# Films with (11-20) faces and their surface energy and band gap

We consider here 6 films with (11-20) faces, whose surface energy and band gap were computed with PBE in Quantum ESPRESSO and are listed in the table that follows.

| crystal | crystal structure | film | surface energy (J/m²) | band gap (eV) |
|---|---|---|---|---|
| Sr2ClF3(11-20) | R3m | 6.3 Å | 0.453 | 4.72 |
| MgSnN2(11-20) | P-6m2 | 7.5 Å | 0.965 | 0.00 |
| VMoN2(11-20) | P-6m2 | 7.1 Å | 2.514 | 0.00 |
| RhRu(11-20) | R-3m | 5.4 Å | 2.662 | 0.00 |
| SiPbC2(11-20) | P6_3mc | 8.5 Å | 0.992 | 0.00 |
| VB2(11-20) | P6/mmm | 7.5 Å | 3.127 | 0.00 |

The band gap and the surface energy broadly move in opposite directions: where the one is larger, the other is usually lower. At 3.127 J/m², the surface energy of VB2(11-20) is the highest in the table, whereas that of Sr2ClF3(11-20), at 0.453 J/m², is the lowest.